### Crystals of space group Cm that contain phosphorus: volume per atom, formation energy and density

The table below lists the volume per atom, formation energy and density of 12 crystals of space group Cm that contain phosphorus, calculated with PBEsol in VASP. Mean atomic masses were obtained from the formulas, not from the calculations.

| crystal | volume per atom (Å³) | mean atomic mass (u) | formation energy (eV/atom) | density (g/cm³) |
|---|---|---|---|---|
| Au4Pb2SbAs2P | 24.560 | 150.49 | 0.0597 | 10.2 |
| TaNbAs2P2 | 16.648 | 80.94 | -0.6502 | 8.1 |
| Al2B3P4N | 15.349 | 22.43 | -0.1818 | 2.4 |
| In5Sb2As2P | 30.023 | 99.84 | -0.1276 | 5.5 |
| AlIn5As2P4 | 25.387 | 72.90 | -0.2366 | 4.8 |
| CdGe2SnP4 | 21.824 | 62.53 | 0.1930 | 4.8 |
| Ga5InSb3P3 | 24.918 | 76.80 | -0.1672 | 5.1 |
| Al3In3Sb3As2P | 27.850 | 80.96 | -0.1629 | 4.8 |
| Al2Ga2PN3 | 12.964 | 33.30 | -0.6906 | 4.3 |
| AlGa2Sb3As4P2 | 23.515 | 74.45 | -0.0799 | 5.3 |
| In6Sb2AsP3 | 28.792 | 91.69 | -0.1171 | 5.3 |
| GaBP2 | 15.313 | 35.62 | -0.2907 | 3.9 |

Of all entries, In5Sb2As2P has the largest volume per atom (30.023 Å³) and Al2Ga2PN3 the smallest (12.964 Å³). Where the mean atomic mass is higher, the volume per atom is in most cases larger too. One case against the tendency: Au4Pb2SbAs2P, with a higher mean atomic mass than Al3In3Sb3As2P (150.49 u against 80.96 u), has a volume per atom of 24.560 Å³, which is smaller than the 27.850 Å³ of Al3In3Sb3As2P. An exception of the same kind is TaNbAs2P2 compared with AlIn5As2P4. Here TaNbAs2P2 has the higher mean atomic mass (80.94 u against 72.90 u for AlIn5As2P4), and its volume per atom is nevertheless smaller (16.648 Å³ against 25.387 Å³). Averaged over the 5 crystals that contain indium, the volume per atom is 27.394 Å³, compared with 18.596 Å³ for the rest.